Crystals of two elements: volume per atom and density of states near the Fermi level

The table lists volume per atom and density of states near the Fermi level for 8 crystals of two elements, calculated at the PBE+D3(BJ) level with GPAW 26.7.0.

```json
[
  {"crystal": "LaBr2 (P6_3/mmc)", "volume per atom (Å³)": 32.9, "DOS within 0.2 eV of the Fermi level (states/eV per atom)": 1.5},
  {"crystal": "BiSe (wurtzite)", "volume per atom (Å³)": 29.9, "DOS within 0.2 eV of the Fermi level (states/eV per atom)": 0.7},
  {"crystal": "TiCl3 (R-3)", "volume per atom (Å³)": 22.2, "DOS within 0.2 eV of the Fermi level (states/eV per atom)": 0.7},
  {"crystal": "TaTe2 (R-3m)", "volume per atom (Å³)": 25.6, "DOS within 0.2 eV of the Fermi level (states/eV per atom)": 0.6},
  {"crystal": "TaTe2 (CdI2 type)", "volume per atom (Å³)": 25.3, "DOS within 0.2 eV of the Fermi level (states/eV per atom)": 0.6},
  {"crystal": "AlSn (CsCl type)", "volume per atom (Å³)": 21.7, "DOS within 0.2 eV of the Fermi level (states/eV per atom)": 0.5},
  {"crystal": "NaCu2 (P6/mmm)", "volume per atom (Å³)": 14.6, "DOS within 0.2 eV of the Fermi level (states/eV per atom)": 0.3},
  {"crystal": "AlCu (Pmmn)", "volume per atom (Å³)": 13.1, "DOS within 0.2 eV of the Fermi level (states/eV per atom)": 0.2}
]
```

Crystals with a larger volume per atom mostly have a higher density of states near the Fermi level as well. Counter to this, the density of states near the Fermi level of TaTe2 (R-3m) (0.6 states/eV per atom) is lower than that of TiCl3 (0.7 states/eV per atom), although TaTe2 (R-3m) has the larger volume per atom (25.6 Å³ against 22.2 Å³). LaBr2 has the highest density of states near the Fermi level (1.5 states/eV per atom), AlCu the lowest (0.2 states/eV per atom).